**Calculated electron–phonon coupling constant, minimum optical phonon frequency and phonon-limited resistivity at 300 K: crystals that contain aluminium**

Each row holds one of 11 crystals that contain aluminium. The columns give electron–phonon coupling constant, minimum optical phonon frequency and phonon-limited resistivity at 300 K. The values come from calculations with r2SCAN in the unnamed plane-wave code.

| crystal | electron–phonon coupling λ | min. optical phonon at Γ (cm⁻¹) | resistivity from phonons at 300 K (μΩ cm) |
|---|---|---|---|
| SrAl2 (cubic Laves) | 0.42 | 133.7 | 17.1 |
| NbAl6W (Cmmm) | 0.58 | 93.2 | 47.7 |
| TaAlCo2 (P4/mmm) | 1.05 | 146.0 | 17.1 |
| AlCuRh (half-Heusler) | 0.63 | 190.6 | 22.7 |
| AlGaRu2 (Heusler) | 0.40 | 177.9 | 9.1 |
| TaAlC2 (R-3m) | 0.56 | 110.0 | 27.9 |
| TiAl2Rh (P4/mmm) | 0.50 | 151.1 | 23.0 |
| YAl2Si2 (P-3m1) | 0.28 | 153.8 | 15.2 |
| Sc2Al (P6_3/mmc) | 0.56 | 94.3 | 70.2 |
| Al2Mo (P4/mmm) | 0.28 | 161.9 | 18.4 |
| LaAl2 (cubic Laves) | 0.66 | 107.8 | 51.2 |

At 190.6 cm⁻¹, AlCuRh has the highest minimum optical phonon frequency in the table. At the other end stands NbAl6W, with 93.2 cm⁻¹. The table shows a tendency. As the minimum optical phonon frequency grows, the phonon-limited resistivity at 300 K mostly falls. Compare AlCuRh with YAl2Si2. The minimum optical phonon frequency of AlCuRh is higher: 190.6 cm⁻¹ against 153.8 cm⁻¹. The phonon-limited resistivity at 300 K of AlCuRh is higher: 22.7 μΩ cm against 15.2 μΩ cm.